## Point defects in crystals that contain gallium and their maximum shift of a host atom and defect formation energy

The table lists 18 point defects in crystals that contain gallium. For each, it gives the maximum shift of a host atom and defect formation energy. All values were calculated with MACE-MPA-0 in MACE.

```
crystal,crystal structure,defect,max. shift of a host atom (Å),defect formation energy (eV)
AlGa2As3,Cm,"As-on-Al antisite (site 2 of 2), cell of 24 atoms",0.08,1.9
Al2GaBP3N,Amm2,"B interstitial, cell of 33 atoms",0.79,0.9
Al5Ga3As8,Cm,"Al vacancy (site 2 of 4), cell of 31 atoms",0.25,3.1
GaIn4SbAs4,R3m,"As-on-In antisite (site 2 of 4), cell of 30 atoms",0.05,1.4
Al3GaO6,R3,"Ga vacancy, cell of 39 atoms",0.18,8.8
AlGa2InP4,Amm2,"Al-on-In antisite, cell of 32 atoms",0.14,-1.0
AlGaIn2N4,Pm,"H interstitial, cell of 33 atoms",0.26,0.7
GaIn3P4,P-4m2,"P vacancy (next to 4 In), +1.6% biaxial strain in the (001) plane, cell of 31 atoms",0.36,2.0
Ti6Ga16Ni7,Fm-3m,"Ni vacancy (site 1 of 2), cell of 28 atoms",0.09,0.8
LaGa3Pd2,P6/mmm,"Ga-on-Pd antisite, cell of 36 atoms",0.05,1.2
Ga5InN6,Cm,"Ga vacancy (site 5 of 5), cell of 35 atoms",0.25,6.0
TaNbGa6,C2/m,"Ga vacancy (next to 8 Ga, 3 Nb and 1 Ta), cell of 23 atoms",0.23,1.0
GaIn5P6,P-4m2,"Ga-on-In antisite (site 3 of 3), cell of 24 atoms",0.14,-0.3
LiGa4Ru,P4/mmm,"Ga vacancy, cell of 23 atoms",1.32,1.1
Al2GaAs2P,Imm2,"As vacancy, cell of 29 atoms",0.42,3.2
GaInP2,P-4m2,"P vacancy, cell of 31 atoms",0.56,2.0
GaAlN2,C222,"Ga-on-Al antisite, −1.5% biaxial strain in the (110) plane, cell of 32 atoms",0.05,1.9
Ga2SeS,–,"Ga-on-Se antisite, sheet, cell of 32 atoms",0.11,2.5
```

The maximum shift of a host atom and the defect formation energy show no clear relation in this table. The defect energies are for neutral defects. The reference for exchanged atoms is the pure elements.